Results for distance to the site's neighbours, density of states near the Fermi level and change in volume per atom of point defects in crystals that contain bismuth

The following table gives the calculated distance to the site's neighbours, density of states near the Fermi level and change in volume per atom of 6 point defects in crystals that contain bismuth. The calculations were carried out with PBE+D3(BJ) in VASP 6.6.1.

<table>
<tr><th>crystal</th><th>crystal structure</th><th>defect</th><th>mean distance to neighbours (Å)</th><th>DOS within 0.4 eV of the Fermi level (states/eV per atom)</th><th>change in volume (%)</th></tr>
<tr><td>PdBi2</td><td>I4/mmm</td><td>Sb-doped, −1.2% biaxial strain in the (001) plane, cell of 27 atoms</td><td>3.3247</td><td>0.391</td><td>-0.4</td></tr>
<tr><td>Bi3Se4</td><td>R-3m</td><td>As-doped, cell of 28 atoms</td><td>2.7834</td><td>0.337</td><td>-2.0</td></tr>
<tr><td>BiSbTe3</td><td>Cm</td><td>8.33% As</td><td>2.7769</td><td>0.245</td><td>-3.0</td></tr>
<tr><td>VBiS4</td><td>P-6m2</td><td>Pb-doped, cell of 24 atoms</td><td>2.6920</td><td>0.692</td><td>-4.2</td></tr>
<tr><td>TaBiS4</td><td>P-6m2</td><td>Ge-doped, cell of 24 atoms</td><td>2.4478</td><td>0.602</td><td>-2.4</td></tr>
<tr><td>VBiC2</td><td>P3m1</td><td>25% Zr</td><td>2.2215</td><td>0.398</td><td>5.9</td></tr>
</table>

- For these crystals, knowledge of the density of states near the Fermi level gives no clear indication of the change in volume per atom.
- The comparison of Sb-doped PdBi2 with VBiC2 with 25% Zr is instructive. With a density of states near the Fermi level of 0.391 states/eV per atom and 0.398 states/eV per atom, respectively, the two are almost alike in this respect, but their changes in volume per atom of -0.4 % and 5.9 % are clearly distinct.
- The largest change in volume per atom in the table is found for VBiC2 with 25% Zr (5.9 %), and the smallest change in volume per atom for Pb-doped VBiS4 (-4.2 %).